## The volume per atom, density of states near the Fermi level and density of selected crystals of space group P6_3/mmc, as calculated

For 8 crystals of space group P6_3/mmc, we report the volume per atom, density of states near the Fermi level and density as obtained from calculations with rev-vdW-DF2, run in Quantum ESPRESSO. The mean atomic mass in the table is not a result of the calculations but follows directly from the chemical formula.

\begin{tabular}{lrrrr}
\hline
crystal & mean atomic mass (u) & volume per atom (Å³) & DOS within 0.2 eV of the Fermi level (states/eV per atom) & density (g/cm³) \\
\hline
TiS2 & 37.33 & 19.1 & 0.4 & 3.25 \\
ZrS2 & 51.78 & 22.4 & 0.2 & 3.84 \\
RuS2 & 55.06 & 17.7 & 1.0 & 5.17 \\
Se2C & 56.65 & 16.2 & 0.6 & 5.81 \\
SnS2 & 60.94 & 22.5 & 0.2 & 4.50 \\
GaSe & 74.35 & 25.0 & 0.4 & 4.94 \\
TaC & 96.48 & 13.0 & 0.4 & 12.28 \\
CoTe2 & 104.71 & 23.4 & 0.8 & 7.42 \\
\hline
\end{tabular}

Looking at the mean atomic mass and the density side by side, the two tend to increase together: a higher mean atomic mass mostly comes with a higher density. Set against RuS2, SnS2 breaks the pattern: with 60.94 u its mean atomic mass is higher than the 55.06 u of RuS2, but with 4.50 g/cm³ its density is lower than the 5.17 g/cm³ of RuS2.

Density is the mean atomic mass divided by the volume per atom, so SnS2 can be less dense than RuS2 while having heavier atoms, provided those atoms take up enough room. This is the case here, with a volume per atom of 22.5 Å³ for SnS2 against 17.7 Å³ for RuS2. The density ranges from 3.25 g/cm³ for TiS2 up to 12.28 g/cm³ for TaC. Splitting the table into the 4 crystals that contain sulfur and all others gives mean densities of 4.19 g/cm³ and 7.61 g/cm³, respectively.